Calculated surface energy, mean nearest-neighbour distance and density of states near the Fermi level for films that contain nitrogen

Listed are 9 films that contain nitrogen. For each, surface energy, mean nearest-neighbour distance and density of states near the Fermi level were calculated with PBEsol, using VASP 6.6.1.

```
crystal	crystal structure	film	surface energy (J/m²)	mean nearest-neighbour distance (Å)	DOS within 0.2 eV of the Fermi level (states/eV per atom)
TaMoN(100)	P4/nmm	6.1 Å	3.41	2.084	0.684
Ta2Nb2CN3(010)	C2/m	7.5 Å	3.18	2.089	0.635
VW2CN2(010)	Amm2	5.7 Å	3.07	2.043	0.609
Zr3CN(0001)	R-3	21.1 Å	2.97	2.227	0.695
NbVN2(11-20)	P-6m2	8.6 Å	2.79	2.010	0.569
ZrTaN(100)	P4/nmm	7.7 Å	2.38	2.115	0.838
Zr2HfCN2(010)	Imm2	4.6 Å	1.82	2.200	0.472
TiNbCN(110)	P4/mmm	4.3 Å	1.68	2.076	0.406
Al2PN(10-10)	R-3m	3.6 Å	1.28	2.049	0.326
```

In most cases, the higher the density of states near the Fermi level, the higher the surface energy. One exception: density of states near the Fermi level is 0.838 states/eV per atom for ZrTaN(100) and 0.635 states/eV per atom for Ta2Nb2CN3(010), while surface energy is 2.38 J/m² for ZrTaN(100) and 3.18 J/m² for Ta2Nb2CN3(010), so the surface energy of ZrTaN(100) is lower despite its higher density of states near the Fermi level. The largest value of surface energy belongs to TaMoN(100) (3.41 J/m²), the smallest to Al2PN(10-10) (1.28 J/m²).